Crystals with the zinc-blende structure: minimum direct gaps

This record gives calculated minimum direct gaps for 10 crystals with the zinc-blende structure. The calculations were run in VASP with r2SCAN. Structural relaxation had been done separately, with PBE. The mean atomic mass was not a result of the calculations. It followed from the chemical formula.

| crystal | minimum direct gap (eV) | mean atomic mass (u) |
|---|---|---|
| AlP | 3.7 | 29.0 |
| ZnS | 2.6 | 48.7 |
| GaAs | 0.6 | 72.3 |
| AlAs | 2.4 | 51.0 |
| CdS | 1.5 | 72.2 |
| CdSe | 1.0 | 95.7 |
| BN | 9.5 | 12.4 |
| InP | 0.9 | 72.9 |
| SiC | 5.0 | 20.0 |
| GaN | 1.9 | 41.9 |

- Of all entries, BN had the largest minimum direct gap (9.5 eV) and GaAs the smallest (0.6 eV).
- In most cases, the crystals with the higher mean atomic mass showed the smaller minimum direct gap.
- Against the tendency, CdSe shows a higher mean atomic mass than GaAs (95.7 u vs. 72.3 u), while its minimum direct gap is larger (1.0 eV vs. 0.6 eV).